**Calculated effective electron mass and minimum direct gap for crystals of space group Amm2**

I ran PBE calculations in CP2K for 10 crystals of space group Amm2, and the table collects the resulting effective electron mass and minimum direct gap. I used crystal structures that had already been relaxed with PBEsol. Unlike the other values, the mean atomic mass comes straight from the chemical formula.

| crystal | electron mass (mₑ) | minimum direct gap (eV) | mean atomic mass (u) |
|---|---|---|---|
| Ba2HfTiO6 | 2.317 | 3.147 | 59.7 |
| Mg2CrMoO8 | 3.397 | 2.635 | 27.0 |
| Hf3GeO8 | 0.625 | 2.542 | 61.3 |
| ZrHfPb2O6 | 0.307 | 2.183 | 78.0 |
| NbPb2SbO6 | 0.575 | 2.142 | 72.5 |
| NbTlPb2O6 | 0.546 | 1.720 | 80.8 |
| YGa3N4 | 0.147 | 1.455 | 44.3 |
| TaBiSb2O10 | 0.486 | 1.095 | 56.7 |
| Zr3HfS8 | 0.269 | 0.926 | 59.1 |
| Ba3HfPb2O9 | 0.166 | 0.677 | 76.6 |

If I sort the table by minimum direct gap, Ba2HfTiO6 comes out on top at 3.147 eV and Ba3HfPb2O9 at the bottom at 0.677 eV. Crystals with a larger effective electron mass mostly turn out to have a larger minimum direct gap as well. The tendency does not hold for NbTlPb2O6 compared with ZrHfPb2O6. Although the effective electron mass of NbTlPb2O6 is larger (0.546 mₑ against 0.307 mₑ), its minimum direct gap, 1.720 eV, is smaller than the 2.183 eV of ZrHfPb2O6. Whether each of these crystals can be made is not something these calculations reveal, and some of them are known only on paper.